# A look at lattice parameter a and density across crystals of space group P4mm that contain oxygen

We calculated lattice parameter a and density for 8 crystals of space group P4mm that contain oxygen with PBE+U, using SIESTA 5.4.2, and put the results in the table below.

```
crystal        a (Å)  density (g/cm³)
CuPb2H4Br2O4  6.0357              5.5
WMoO6         5.3414              5.4
WTeO6         5.4628              5.8
Ba2ZrTiO6     5.8319              5.9
Ba2TiSnO6     5.8154              6.3
PbTiO3        3.9953              7.8
CrWO6         5.1309              4.9
CuPb2H4Cl2O4  5.9647              5.2
```

PbTiO3 has the highest density here, 7.8 g/cm³. At the other end is CrWO6, with 4.9 g/cm³. Sorting by lattice parameter a doesn't put density in any recognisable order here. Take the 3 crystals that contain titanium: mean density 6.7 g/cm³. The others: mean density 5.4 g/cm³. Keep in mind that some of these crystals exist only on paper, and calculations of this kind can't say whether every one of them can be made.